The table below lists the calculated minimum direct gap, density and mean nearest-neighbour distance of 9 crystals of space group C2. All values were obtained with r2SCAN in VASP 6.6.1. Calculations of this kind do not show whether all of these crystals can be made, and some of them exist only on paper.

```
crystal      minimum direct gap (eV)  density (g/cm³)  mean nearest-neighbour distance (Å)
Y2ScIn3N6                       1.80              6.8                                 2.32
AlIn3As2N2                      0.30              5.9                                 2.16
AlGa3Ag4Te8                     0.88              5.7                                 2.68
TiSn2O6                         3.73              5.5                                 1.92
AlGa3Ag4Se8                     1.01              5.4                                 2.47
ZnAlInTe2S2                     1.41              4.5                                 2.42
AlGa3Ag4S8                      1.75              4.5                                 2.34
Si3SnO8                         4.25              3.0                                 1.64
Ti2GeO6                         4.34              3.0                                 1.77
```

Of all entries, AlIn3As2N2 shows the smallest minimum direct gap, 0.30 eV, and Ti2GeO6 the largest, 4.34 eV. There is a general tendency for the mean nearest-neighbour distance to be smaller in crystals whose minimum direct gap is larger. Against this trend, ZnAlInTe2S2 has a larger minimum direct gap than AlIn3As2N2 (1.41 eV versus 0.30 eV), and still the mean nearest-neighbour distance of ZnAlInTe2S2 is larger: 2.42 Å against 2.16 Å. Among the entries, 3 contain oxygen. Their mean minimum direct gap is 4.11 eV, compared with 1.19 eV for the rest. The series AlGa3Ag4S8 1.75 eV, AlGa3Ag4Se8 1.01 eV, AlGa3Ag4Te8 0.88 eV replaces one element by the next one down the same group, and the minimum direct gap decreases with every step.